The following table gathers calculated values of the density, density of states near the Fermi level and volume per atom for 6 crystals that contain fluorine. All of them come from WC calculations carried out in GPAW 26.7.0.

```
crystal,density (g/cm³),DOS within 0.2 eV of the Fermi level (states/eV per atom),volume per atom (Å³)
Li2NbF6 (P-31m),3.7,1.53,10.966
PdSnF6 (R-3),4.5,0.70,15.806
CuSnPF (P4/mmm),5.7,0.14,16.903
CsAgF3 (I4/mcm),5.7,0.22,17.259
InF (CsCl type),6.4,0.05,17.261
SnSF2 (P4/mmm),3.7,0.86,21.013
```

Of the crystals in the table, Li2NbF6 has the highest density of states near the Fermi level, at 1.53 states/eV per atom, and InF the lowest, at 0.05 states/eV per atom. Crystals with a higher density mostly show a lower density of states near the Fermi level, even if a few do not follow this pattern.